## Computed gap between filled and empty levels and change in volume per atom for point defects in crystals that contain oxygen

The table holds 8 point defects in crystals that contain oxygen. It lists their gap between filled and empty levels and change in volume per atom. The unnamed code was used to compute these with r2SCAN+rVV10.

\begin{tabular}{lrrrr}
\hline
crystal & crystal structure & defect & gap between filled and empty levels (eV) & change in volume (\%) \\
\hline
Ba4Zr3O10 & I4/mmm & P-doped, cell of 34 atoms & 0.0 & 3.73 \\
MnAl2O4 & spinel & Bi-doped, cell of 56 atoms & 0.0 & 2.54 \\
Ba2In2O5 & Ima2 & Pb-doped, cell of 36 atoms & 0.0 & 2.01 \\
BiFeO3 & R3c & Ag-doped, cell of 40 atoms & 0.3 & 1.48 \\
CrIn2TeO8 & Cmmm & N-doped, cell of 24 atoms & 0.6 & 0.40 \\
PbTiO3 & P4mm & Te-doped, cell of 40 atoms & 0.0 & -0.02 \\
CaHf2PbO6 & Imm2 & Ag-doped, cell of 40 atoms & 0.0 & -0.39 \\
In2O3 & R-3c & Ge-doped, cell of 30 atoms & 0.0 & -1.31 \\
\hline
\end{tabular}

There is no clear trend of the gap between filled and empty levels with the change in volume per atom in this table. The largest change in volume per atom belongs to P-doped Ba4Zr3O10, with 3.73 %. The smallest belongs to Ge-doped In2O3, with −1.31 %.